# Computed electron affinity, ionisation energy and band gap of selected films that contain germanium

For each of 6 films that contain germanium, the table lists the electron affinity, ionisation energy and band gap. These are computed values, obtained with revPBE as implemented in GPAW. Before these calculations, all structures were relaxed with PBE.

| crystal | crystal structure | film | electron affinity (eV) | ionisation energy (eV) | band gap (eV) |
|---|---|---|---|---|---|
| SiGeO4(100) | P-42_1m | 8.7 Å | 5.378 | 8.2 | 2.842 |
| GeO2(001) | P4_12_12 | 5.5 Å | 5.372 | 7.7 | 2.373 |
| TiGeO4(010) | Cmmm | 16.3 Å | 6.376 | 7.5 | 1.094 |
| GeSnO4(001) | P2_1/c | 10.3 Å | 5.901 | 6.9 | 0.981 |
| Si2GeSn3(010) | Imm2 | 6.5 Å, H-capped | 3.727 | 4.2 | 0.457 |
| SiGeSn2(110) | C2/m | 18.3 Å, H-capped | 3.955 | 4.3 | 0.389 |

If one sorts the crystals by ionisation energy, the band gap mostly increases along with it: a higher ionisation energy tends to come with a larger band gap. One exception is SiGeSn2(110). Its ionisation energy is higher than that of Si2GeSn3(010) (4.3 eV against 4.2 eV), and still its band gap, at 0.389 eV, is smaller than that of Si2GeSn3(010), at 0.457 eV. Averaged over the 3 crystals that contain tin, the band gap is 0.609 eV. The remaining crystals give a mean of 2.103 eV.